Computed density and volume per atom of crystals that contain platinum

This page collects the density and volume per atom of 12 crystals that contain platinum, as calculated with PBEsol in Quantum ESPRESSO 7.5. The column for mean atomic mass is derived from the formula alone and is not a calculated result.

<table>
<tr><th>crystal</th><th>structure</th><th>density (g/cm³)</th><th>mean atomic mass (u)</th><th>volume per atom (Å³)</th></tr>
<tr><td>PdPt3</td><td>Fm-3m</td><td>19.14</td><td>172.9</td><td>15.0</td></tr>
<tr><td>Pt6Si2Ge</td><td>P-6</td><td>16.45</td><td>144.4</td><td>14.6</td></tr>
<tr><td>Nb3Pt4</td><td>I4/mmm</td><td>15.50</td><td>151.3</td><td>16.2</td></tr>
<tr><td>CoNi3PdPt3</td><td>P-4m2</td><td>15.02</td><td>115.8</td><td>12.8</td></tr>
<tr><td>InPt4Sb</td><td>C2/m</td><td>14.79</td><td>169.5</td><td>19.0</td></tr>
<tr><td>CaAgPt4</td><td>Cmmm</td><td>13.69</td><td>154.7</td><td>18.8</td></tr>
<tr><td>Ga5PtW2</td><td>P4/mmm</td><td>12.50</td><td>113.9</td><td>15.1</td></tr>
<tr><td>Cu5Pt</td><td>Cmmm</td><td>11.88</td><td>85.5</td><td>12.0</td></tr>
<tr><td>TiPtN2</td><td>R-3m</td><td>11.00</td><td>67.7</td><td>10.2</td></tr>
<tr><td>Fe2Ni9Pt</td><td>P4/mmm</td><td>10.55</td><td>69.6</td><td>11.0</td></tr>
<tr><td>CoPt2Si6</td><td>Immm</td><td>7.78</td><td>68.6</td><td>14.6</td></tr>
<tr><td>Sr4PtO6</td><td>R-3c</td><td>6.66</td><td>58.3</td><td>14.5</td></tr>
</table>

The volume per atom ranges from 10.2 Å³ for TiPtN2 up to 19.0 Å³ for InPt4Sb. A larger volume per atom tends to go with a higher mean atomic mass, although not in every case.

Comparing Sr4PtO6 and Fe2Ni9Pt shows an exception. The volume per atom is larger for Sr4PtO6 (14.5 Å³) than for Fe2Ni9Pt (11.0 Å³). The mean atomic mass, however, is lower for Sr4PtO6 (58.3 u) than for Fe2Ni9Pt (69.6 u). The volume per atom of Pt6Si2Ge and of Sr4PtO6 is nearly identical, at 14.6 Å³ and 14.5 Å³, yet the mean atomic mass is 144.4 u for Pt6Si2Ge and 58.3 u for Sr4PtO6.